### Lattice parameter a, minimum direct gap, minimum optical phonon frequency and maximum zone-centre phonon frequency without LO shift of crystals of space group R-3

This entry holds the lattice parameter a, minimum direct gap, minimum optical phonon frequency and maximum zone-centre phonon frequency without LO shift of 6 crystals of space group R-3, as calculated with vdW-DF-C09 in SIESTA 5.4.2.

| crystal | a (Å) | minimum direct gap (eV) | min. optical phonon at Γ (cm⁻¹) | max. phonon at Γ, no LO shift (cm⁻¹) |
|---|---|---|---|---|
| Li2TaNbO6 | 5.19 | 2.9 | -82.0 | 893.19 |
| Li2TaSbO6 | 5.21 | 2.9 | 64.1 | 819.35 |
| Li2NbSbO6 | 5.19 | 2.8 | 88.0 | 803.59 |
| Li2SbPO6 | 4.93 | 2.1 | 107.9 | 775.60 |
| Li2VSbO6 | 5.04 | 2.0 | 141.5 | 775.14 |
| NaBrF6 | 7.25 | 3.3 | 31.8 | 535.59 |

Of all entries, NaBrF6 shows the largest minimum direct gap (3.3 eV) and Li2VSbO6 the smallest (2.0 eV). Crystals with a higher minimum optical phonon frequency tend to have a smaller minimum direct gap, though not in every case. Compare NaBrF6 and Li2TaNbO6: minimum optical phonon frequency 31.8 cm⁻¹ and -82.0 cm⁻¹, minimum direct gap 3.3 eV and 2.9 eV. Here the crystal with the higher minimum optical phonon frequency has the larger minimum direct gap, against the trend.

The phonon frequencies in the table follow the usual convention, with imaginary frequencies written as negative numbers. If one is present, this form of the structure is not stable.